The table below gives the change in volume per atom and distance to the site's neighbours of 13 oxygen-doped crystals, as calculated with PBE in Quantum ESPRESSO 7.5.

| crystal | crystal structure | defect | change in volume (%) | mean distance to neighbours (Å) |
|---|---|---|---|---|
| MgSnP2 | P3m1 | O-doped, cell of 36 atoms | -2.6 | 2.3598 |
| ScN | rock salt | O-doped, cell of 32 atoms | -0.3 | 2.2910 |
| Sc2InN3 | P-3m1 | O-doped, cell of 24 atoms | 0.0 | 2.3434 |
| Zr2HfN3 | I4/mmm | O-doped, cell of 30 atoms | 0.1 | 2.3564 |
| Ti4CN3 | P4/mmm | O-doped, cell of 32 atoms | 0.3 | 2.2257 |
| CaF2 | fluorite | O-doped, cell of 24 atoms | 0.6 | 2.4037 |
| ScAl2In3N6 | P3m1 | O-doped, cell of 48 atoms | 0.7 | 2.1740 |
| GaN | Cmc2_1 | O-doped, +1.5% biaxial strain in the (11-20) plane, cell of 32 atoms | 0.7 | 2.0659 |
| LiHF2 | R-3m | O-doped, cell of 32 atoms | 0.7 | 1.0405 |
| MoN | WC type | O-doped, cell of 36 atoms | 1.1 | 2.2876 |
| Mg2SiGeN4 | Pc | O-doped, cell of 32 atoms | 1.4 | 2.0418 |
| C | diamond | O-doped, cell of 54 atoms | 1.4 | 1.7266 |
| Si3Ge3N8 | Pm | O-doped, cell of 28 atoms | 1.9 | 1.8817 |

The largest change in volume per atom in the table is found for O-doped Si3Ge3N8 (1.9 %), and the smallest for O-doped MgSnP2 (-2.6 %). The change in volume per atom and the distance to the site's neighbours broadly run in opposite directions: the crystals with a larger change in volume per atom mostly have a smaller distance to the site's neighbours. An exception is seen with O-doped CaF2 and O-doped ScN: O-doped CaF2 has the larger change in volume per atom (0.6 % against -0.3 %), yet its distance to the site's neighbours (2.4037 Å) is larger than that of O-doped ScN (2.2910 Å).